### The mean nearest-neighbour distance, formation energy and density of crystals of space group Imm2 from calculation

Here we turn to 12 crystals of space group Imm2. Their mean nearest-neighbour distance, formation energy and density, as listed in the table, come from calculations with r2SCAN performed in VASP.

```
crystal,mean nearest-neighbour distance (Å),formation energy (eV/atom),density (g/cm³)
NaLaHf2O6,2.1285,-3.6190,7.77
SrCaNb2O6,2.1171,-3.1088,5.33
W2SiGeO8,1.8377,-2.0536,8.34
Hf3MoN4,2.2170,-1.5515,12.85
Zr3HfNbC3N2,2.2646,-1.3984,8.28
ZrHfS,2.6301,-1.2114,8.42
Ti2VW3N6,2.1273,-1.1258,11.16
Al5As3P2,2.3988,-0.6738,3.20
In5As3P2,2.5876,-0.3805,5.22
CoNiPdSi6,2.3262,-0.3281,5.31
Al2InSb3,2.6975,-0.2506,4.73
GaSbTeS2,2.4413,-0.2314,4.10
```

The highest formation energy in the table, -0.2314 eV/atom, belongs to GaSbTeS2, whereas NaLaHf2O6 has the lowest, -3.6190 eV/atom. A larger mean nearest-neighbour distance generally goes along with a higher formation energy in this table. Counter to this trend, the mean nearest-neighbour distance of ZrHfS (2.6301 Å) is larger than that of CoNiPdSi6 (2.3262 Å), and yet the formation energy of ZrHfS (-1.2114 eV/atom) is lower than that of CoNiPdSi6 (-0.3281 eV/atom).